This table holds calculated bulk modulus, Young's modulus, longitudinal speed of sound and mean nearest-neighbour distance for 11 crystals that contain aluminium. The method is MACE-MPA-0, and the program is MACE.

\begin{tabular}{lrrrr}
\hline
crystal & bulk modulus (GPa) & Young's modulus (GPa) & longitudinal speed of sound (km/s) & mean nearest-neighbour distance (Å) \\
\hline
LuAlSe3 (C2/m) & 48.3 & 36 & 3.3 & 2.5833 \\
Al2Ga3InSb4As2 (C2) & 47.9 & 43 & 3.4 & 2.7499 \\
Al2GaIn3Sb4As2 (C2) & 50.2 & 43 & 3.4 & 2.7839 \\
Al3InS6 (Cm) & 71.1 & 79 & 6.0 & 2.3123 \\
Al5Ga3As7P (Cm) & 78.4 & 93 & 5.6 & 2.4537 \\
Zr3Al3Cu2Rh (P-62m) & 113.0 & 138 & 5.4 & 2.6270 \\
NbAlO4 (C2/m) & 161.6 & 187 & 7.9 & 1.8876 \\
Hf2AlSi2 (Immm) & 144.1 & 217 & 5.4 & 2.5380 \\
CrAlMoC (P6\_3mc) & 182.3 & 250 & 7.0 & 2.1727 \\
Zr2AlRu3 (P-3m1) & 198.7 & 259 & 6.2 & 2.7149 \\
CaZrAl2O6 (P4/mmm) & 188.8 & 314 & 8.8 & 1.9821 \\
\hline
\end{tabular}

By and large, the crystals with the higher longitudinal speed of sound are also those with the higher bulk modulus. Against this tendency, the longitudinal speed of sound of Al3InS6 exceeds that of Hf2AlSi2 (6.0 km/s against 5.4 km/s), while its bulk modulus is lower: 71.1 GPa against 144.1 GPa.

The 3 entries that contain arsenic average 4.1 km/s in longitudinal speed of sound, against 6.2 km/s for all other entries. The highest longitudinal speed of sound belongs to CaZrAl2O6 (8.8 km/s), the lowest to LuAlSe3 (3.3 km/s).